Results for films with (110) faces: electron affinity, band gap and ionisation energy

The following table holds the electron affinity, band gap and ionisation energy of 14 films with (110) faces. All values come from calculations with PBE0@PBE in GPAW 26.7.0. A relaxation with r2SCAN precedes these calculations and fixes the structures.

```
crystal       crystal structure    film  electron affinity (eV)  band gap (eV)  ionisation energy (eV)
GeO2(110)                 I-42d   5.4 Å                     4.7          5.050                   9.784
ZnO(110)            zinc blende   8.0 Å                     4.2          3.632                   7.810
ZnF2(110)                rutile   6.8 Å                     4.2          6.712                  10.868
Ga2SeS(110)              Pmn2_1  10.4 Å                     3.5          2.897                   6.409
GaN(110)            zinc blende   6.4 Å                     3.5          3.503                   7.004
SiGeO4(110)              C222_1  15.0 Å                     3.0          7.033                   9.999
ZnS(110)            zinc blende   5.7 Å                     2.9          4.282                   7.210
ZrSiO4(110)            I4_1/amd   9.4 Å                     2.4          7.072                   9.450
SrSe(110)             rock salt   6.6 Å                     2.1          2.685                   4.756
MgO(110)              rock salt  19.3 Å                     1.9          4.514                   6.381
CaSe(110)             rock salt   8.3 Å                     1.8          3.651                   5.451
LiSi2N3(110)             Cmc2_1   4.6 Å                     1.2          5.258                   6.452
Cs3AlF6(110)              Fm-3m   9.8 Å                     1.2          7.581                   8.762
RbBr(110)             rock salt  14.9 Å                     1.1          5.622                   6.737
```

The table shows a tendency for the band gap to increase with the ionisation energy. A case that does not fit is the comparison of ZnO(110) (ionisation energy 7.810 eV, band gap 3.632 eV) with LiSi2N3(110) (ionisation energy 6.452 eV, band gap 5.258 eV), where the higher ionisation energy is accompanied by a smaller band gap.